The table lists the minimum optical phonon frequency and volume per atom of 10 crystals of space group P6/mmm that contain nickel. All values were calculated with PBEsol in VASP.

| crystal | min. optical phonon at Γ (cm⁻¹) | volume per atom (Å³) |
|---|---|---|
| LaNi2 | 104.99 | 18.38 |
| SrNi2Ag3 | 68.69 | 17.94 |
| NiSn | 81.84 | 16.82 |
| InNi | 72.43 | 16.78 |
| In2Ni3Ag | 17.63 | 16.40 |
| In2Ni3Au | 27.63 | 16.34 |
| SrNi5 | 98.55 | 13.84 |
| LaNi3B2 | 124.14 | 11.49 |
| ScNi3B2 | 153.53 | 10.20 |
| NiC6 | -138.94 | 8.15 |

No crystal in the table has a volume per atom above that of LaNi2, which is 18.38 Å³. None has a volume per atom below that of NiC6, which is 8.15 Å³. In this table, the minimum optical phonon frequency and the volume per atom show no clear relation. A negative number in the phonon table does not describe a real vibration. It stands for an imaginary frequency. An imaginary frequency indicates that this form of the structure is not stable.